# Band gaps for a set of crystals that contain tin: calculated values

Calculations with TM in VASP were carried out for 7 crystals that contain tin. The table gives the resulting band gaps. The atomic positions and cell parameters were fixed at the result of a preceding relaxation with r2SCAN+D3(BJ). The mean atomic mass listed in the table is not a result of the calculations but follows directly from the chemical formula.

```
crystal          band gap (eV)  mean atomic mass (u)
FeSn2C6N6 (P-3)           3.47                 29.96
GeSnSe2S2 (P1)            1.77                 68.90
SnSeS (Pc)                1.61                 76.58
SnS2 (R-3m)               1.23                 60.94
SnSe2 (R-3m)              0.43                 92.22
Sn3TeSe8 (R-3m)           0.00                 92.96
SnTe2 (R-3m)              0.00                124.64
```

Along the series SnS2 1.23 eV, SnSe2 0.43 eV, SnTe2 0.00 eV, in which a single element is exchanged for the one below it in its group, the band gap becomes smaller at each step. Across the table, the mean atomic mass tends to decrease as the band gap increases, though not in every case. The tendency does not hold for GeSnSe2S2 and SnS2: with 1.77 eV the band gap of GeSnSe2S2 is larger than the 1.23 eV of SnS2, while the mean atomic mass of GeSnSe2S2, 68.90 u, is higher than that of SnS2, 60.94 u.